The table below holds the maximum gap near the Fermi level and maximum atomic spin moment for 8 point defects in crystals that contain caesium. All values are computed with LDA in CP2K. All structures come from an earlier relaxation with PBEsol, and I used them as they were.

| crystal | crystal structure | defect | max. gap near the Fermi level (eV) | max. spin moment of an atom (μB) |
|---|---|---|---|---|
| Cs2MnS2 | Ibam | 12.5% P | 0.4 | 4.6 |
| CsAgO | I4/mmm | P-doped, cell of 36 atoms | 0.9 | 0.7 |
| CsGeBr3 | R3m | Al-doped, cell of 35 atoms | 1.3 | 0.3 |
| Cs2MnCl4 | I4/mmm | O interstitial, cell of 29 atoms | 1.6 | 4.7 |
| CsCdBr3 | P6_3/mmc | Ag-doped, cell of 30 atoms | 2.0 | 0.2 |
| CsCdF3 | cubic perovskite | Ag-doped, cell of 35 atoms | 2.1 | 0.5 |
| CsBrF4 | Immm | Cs vacancy, cell of 23 atoms | 3.3 | 0.2 |
| CsAlO2 | Fd-3m | Zn-doped, cell of 32 atoms | 4.0 | 0.2 |

As a rule, the maximum gap near the Fermi level is smaller where the maximum atomic spin moment is larger, though not in every case. Against this tendency, the maximum gap near the Fermi level of the O interstitial in Cs2MnCl4 (1.6 eV) is larger than that of P-doped CsAgO (0.9 eV), although the O interstitial in Cs2MnCl4 has a larger maximum atomic spin moment (4.7 μB against 0.7 μB). The maximum gap near the Fermi level is largest for Zn-doped CsAlO2, at 4.0 eV, and smallest for Cs2MnS2 with 12.5% P, at 0.4 eV.